We calculated the mean nearest-neighbour distance and minimum direct gap of 15 crystals that contain gallium with HSE06, using VASP, and list them in the following table. The mean atomic mass was obtained from the formula of each crystal, not calculated.

```json
[
  {"crystal": "LaGaO3", "structure": "cubic perovskite", "mean nearest-neighbour distance (Å)": 2.0971, "mean atomic mass (u)": 51.3, "minimum direct gap (eV)": 5.02},
  {"crystal": "GaBiTeO6", "structure": "P312", "mean nearest-neighbour distance (Å)": 1.9782, "mean atomic mass (u)": 55.8, "minimum direct gap (eV)": 3.81},
  {"crystal": "Li2Ga2TeS3", "structure": "C2", "mean nearest-neighbour distance (Å)": 2.3665, "mean atomic mass (u)": 47.1, "minimum direct gap (eV)": 3.53},
  {"crystal": "GaN", "structure": "wurtzite", "mean nearest-neighbour distance (Å)": 1.9457, "mean atomic mass (u)": 41.9, "minimum direct gap (eV)": 3.25},
  {"crystal": "Al2GaP3", "structure": "Imm2", "mean nearest-neighbour distance (Å)": 2.3667, "mean atomic mass (u)": 36.1, "minimum direct gap (eV)": 2.63},
  {"crystal": "GaCuS2", "structure": "I-42d", "mean nearest-neighbour distance (Å)": 2.2984, "mean atomic mass (u)": 49.3, "minimum direct gap (eV)": 2.20},
  {"crystal": "GaCd2AgS4", "structure": "I-42m", "mean nearest-neighbour distance (Å)": 2.3910, "mean atomic mass (u)": 66.3, "minimum direct gap (eV)": 2.12},
  {"crystal": "AlGaAg2Se4", "structure": "I-4", "mean nearest-neighbour distance (Å)": 2.4697, "mean atomic mass (u)": 78.5, "minimum direct gap (eV)": 1.89},
  {"crystal": "AlGaCu2Se4", "structure": "I-4", "mean nearest-neighbour distance (Å)": 2.4147, "mean atomic mass (u)": 67.5, "minimum direct gap (eV)": 1.82},
  {"crystal": "GaAs", "structure": "zinc blende", "mean nearest-neighbour distance (Å)": 2.4577, "mean atomic mass (u)": 72.3, "minimum direct gap (eV)": 1.39},
  {"crystal": "GaInCuAgSe4", "structure": "I-4", "mean nearest-neighbour distance (Å)": 2.4811, "mean atomic mass (u)": 84.0, "minimum direct gap (eV)": 1.07},
  {"crystal": "AlGaSe2", "structure": "I4/mcm", "mean nearest-neighbour distance (Å)": 2.5776, "mean atomic mass (u)": 63.7, "minimum direct gap (eV)": 0.69},
  {"crystal": "Ga2TeSe", "structure": "Ima2", "mean nearest-neighbour distance (Å)": 2.6837, "mean atomic mass (u)": 86.5, "minimum direct gap (eV)": 0.51},
  {"crystal": "Ga3InSb4", "structure": "P-43m", "mean nearest-neighbour distance (Å)": 2.6885, "mean atomic mass (u)": 101.4, "minimum direct gap (eV)": 0.44},
  {"crystal": "GaHgSbTe", "structure": "R3m", "mean nearest-neighbour distance (Å)": 2.6841, "mean atomic mass (u)": 129.9, "minimum direct gap (eV)": 0.19}
]
```

Across the table, a larger mean nearest-neighbour distance generally occurs with a smaller minimum direct gap. Compared with GaN, LaGaO3 has a larger mean nearest-neighbour distance (2.0971 Å versus 1.9457 Å) and yet a larger minimum direct gap (5.02 eV versus 3.25 eV). The mean nearest-neighbour distance is largest for Ga3InSb4, at 2.6885 Å, and smallest for GaN, at 1.9457 Å.